Values of change in volume per atom and distance to the site's neighbours were calculated for 12 point defects in crystals that contain indium using PET-OMat-S in UPET 0.3.1 and are tabulated here.

| crystal | crystal structure | defect | change in volume (%) | mean distance to neighbours (Å) |
|---|---|---|---|---|
| In4Sb3As | P-43m | Pb-doped, cell of 32 atoms | 1.11 | 2.9356 |
| In2SbP | P3m1 | Te-doped, +0.5% biaxial strain in the (0001) plane, cell of 36 atoms | 0.30 | 2.8958 |
| GaInS3 | R3c | Pb-doped, cell of 30 atoms | 1.99 | 2.8160 |
| AlIn2Sb2As | P3m1 | 12.5% Si | -1.93 | 2.6403 |
| InCuSe2 | I-42d | Sc-doped, cell of 32 atoms | -0.37 | 2.6032 |
| In4As3P | Cm | 8.33% Si | -0.30 | 2.5932 |
| Ga3In3Sb2As4 | P3m1 | Ge-doped, cell of 36 atoms | -1.44 | 2.4783 |
| InAs | wurtzite | 5.56% Si | -1.34 | 2.4512 |
| In6PN5 | Cm | Pb-doped, cell of 36 atoms | 1.00 | 2.3426 |
| GaInP2 | R3m | Si-doped, cell of 28 atoms | -2.61 | 2.2877 |
| Ba3In2O5F2 | I4/mmm | Pb-doped, cell of 24 atoms | 3.12 | 2.2197 |
| InB2N3 | Cmc2_1 | Si-doped, cell of 48 atoms | 1.95 | 1.7657 |

Sorting by distance to the site's neighbours does not produce any recognizable order in the change in volume per atom. Of the crystals in the table, Pb-doped Ba3In2O5F2 has the largest change in volume per atom, at 3.12 %, and Si-doped GaInP2 has the smallest change in volume per atom, at -2.61 %. A mean change in volume per atom of -0.78 % is found for the 5 crystals that contain arsenic. The other crystals average 0.77 %.